Calculated minimum direct gap, electron affinity and surface energy of films that contain oxygen

The table lists the minimum direct gap, electron affinity and surface energy of 15 films that contain oxygen, which we calculate with r2SCAN in VASP.

```
crystal         crystal structure    film  minimum direct gap (eV)  electron affinity (eV)  surface energy (J/m²)
Ta2ZnO6(001)             P4_2/mnm  18.3 Å                    2.953                    4.57                   2.13
CaRu2O6(11-20)              P-31m  10.4 Å                    0.282                    5.10                   0.92
ZrSO(100)                  P4/nmm   3.6 Å                    2.615                    4.30                   0.43
SnSiO4(110)                C222_1  15.4 Å                    3.462                    5.42                   0.62
TiO2(001)                    C2/m  12.5 Å                    3.255                    4.27                   0.63
TaNO(110)                  P2_1/c   3.5 Å                    2.130                    3.87                   1.48
SrHfO3(100)                  Pnma  11.6 Å                    4.203                    1.83                   1.49
SrBiIO2(100)                 Cmcm   5.9 Å                    3.135                    3.43                   0.74
GeSnO4(010)                  Cmmm   6.6 Å                    1.928                    6.12                   1.15
Sr2TiSnO6(100)             P4/mbm  11.3 Å                    2.954                    3.58                   1.23
InHO2(100)                 Pmn2_1  10.0 Å                    2.213                    4.54                   1.36
NaHO(010)                  P2_1/m   6.8 Å                    3.397                    1.11                   0.52
ThTi2O6(010)                 C2/m   7.6 Å                    3.576                    3.13                   1.00
Zn2AgBO4(100)               I-42m   4.7 Å                    1.494                    4.99                   1.43
TiSiO4(010)                Pmc2_1  15.3 Å                    3.538                    3.26                   1.43
```

Of all entries, GeSnO4(010) shows the largest electron affinity (6.12 eV) and NaHO(010) the smallest electron affinity (1.11 eV). In most cases, a larger electron affinity goes with a smaller minimum direct gap.

SnSiO4(110) and TaNO(110) go against this tendency. The electron affinity of SnSiO4(110) is larger (5.42 eV against 3.87 eV), yet its minimum direct gap is larger (3.462 eV against 2.130 eV). For the remaining crystals the mean electron affinity is 3.70 eV, while for the 3 that contain tin it is 5.04 eV.